Computed transverse speed of sound and volume per atom of crystals that contain sulfur

This record gives calculated transverse speed of sound and volume per atom for 13 crystals that contain sulfur. The calculations were run in UPET with PET-OMat-S. No calculation was needed for the mean atomic mass, which followed from the formula.

| crystal | structure | mean atomic mass (u) | transverse speed of sound (km/s) | volume per atom (Å³) |
|---|---|---|---|---|
| Be4CdSe4S | Imm2 | 49.6 | 3.06 | 18.9 |
| Be3Cd2TeS4 | R3m | 50.8 | 2.45 | 20.1 |
| Ga2Se2S | Imm2 | 65.9 | 2.17 | 25.4 |
| AlGaIn2Se4S2 | P1 | 70.6 | 1.91 | 22.9 |
| ScTlAg2S4 | I-4 | 74.2 | 1.40 | 25.4 |
| GeSnTeS | P4/mmm | 87.8 | 2.14 | 26.9 |
| CdCoC2S6 | R-3 | 38.8 | 2.48 | 17.3 |
| Cr4AlS8 | F-43m | 37.8 | 3.67 | 16.2 |
| HfS2 | Pca2_1 | 80.9 | 2.54 | 19.9 |
| CdHg5Te2Se2S2 | C2 | 132.7 | 1.41 | 31.3 |
| MgCuS2 | P-4m2 | 38.0 | 1.90 | 20.4 |
| AlGaTeS2 | Pmm2 | 57.7 | 2.28 | 26.6 |
| MgMnS2 | P-4m2 | 35.8 | 2.66 | 22.5 |

The transverse speed of sound was highest for Cr4AlS8 (3.67 km/s) and lowest for ScTlAg2S4 (1.40 km/s). Crystals with a larger volume per atom generally had a lower transverse speed of sound. The trend did not hold for AlGaTeS2 compared with MgCuS2. Although AlGaTeS2 had the larger volume per atom (26.6 Å³ versus 20.4 Å³), its transverse speed of sound (2.28 km/s) was higher than that of MgCuS2 (1.90 km/s). The tendency likewise did not hold for GeSnTeS and ScTlAg2S4. The volume per atom of GeSnTeS was larger at 26.9 Å³, compared with 25.4 Å³ for ScTlAg2S4, while its transverse speed of sound was higher, at 2.14 km/s compared with 1.40 km/s.

Whether each of these crystals could be synthesised was outside what the calculations showed. Some had been proposed only on paper.